### Computed density of states near the Fermi level, maximum atomic spin moment and work function across films that contain platinum

For 9 films that contain platinum, the density of states near the Fermi level, maximum atomic spin moment and work function were calculated with PBE using SIESTA 5.4.2, and the table gives the results.

```
crystal        crystal structure                     film  DOS within 0.2 eV of the Fermi level (states/eV per atom)  max. spin moment of an atom (μB)  work function (eV)
Ga3CoPt2(001)                  –   8 Å, Co at the surface                                                       0.71                             1.118                4.56
Ni3Pt(111)                     –   8 Å, Pt at the surface                                                       1.67                             0.796                5.10
Ni4Pt3(100)                 C2/m                   16.0 Å                                                       1.64                             0.863                5.09
AlCo3Pt2(110)                  –  11 Å, Al at the surface                                                       1.48                             1.820                4.33
PtRh(111)                      –   9 Å, Rh at the surface                                                       1.95                             0.779                5.01
Ti2AlPt(110)                   –   8 Å, Pt at the surface                                                       1.10                             0.819                3.36
NiPt(110)                 P4/mmm                    3.8 Å                                                       1.58                             0.902                5.08
Fe2NiPt(110)                Pmmm                    8.6 Å                                                       0.87                             3.053                4.80
MnNi6Pt(111)                   –   8 Å, Mn at the surface                                                       1.27                             3.937                4.73
```

As the density of states near the Fermi level increases, the maximum atomic spin moment mostly decreases. The tendency fails for MnNi6Pt(111) and Ga3CoPt2(001). Although MnNi6Pt(111) has the higher density of states near the Fermi level, 1.27 states/eV per atom against 0.71 states/eV per atom, its maximum atomic spin moment of 3.937 μB is larger than the 1.118 μB of Ga3CoPt2(001). Another case runs against the trend. AlCo3Pt2(110) has a higher density of states near the Fermi level than Ti2AlPt(110), 1.48 states/eV per atom against 1.10 states/eV per atom, but its maximum atomic spin moment of 1.820 μB is larger than the 0.819 μB of Ti2AlPt(110). MnNi6Pt(111) has the largest maximum atomic spin moment, 3.937 μB, while PtRh(111) has the smallest, 0.779 μB.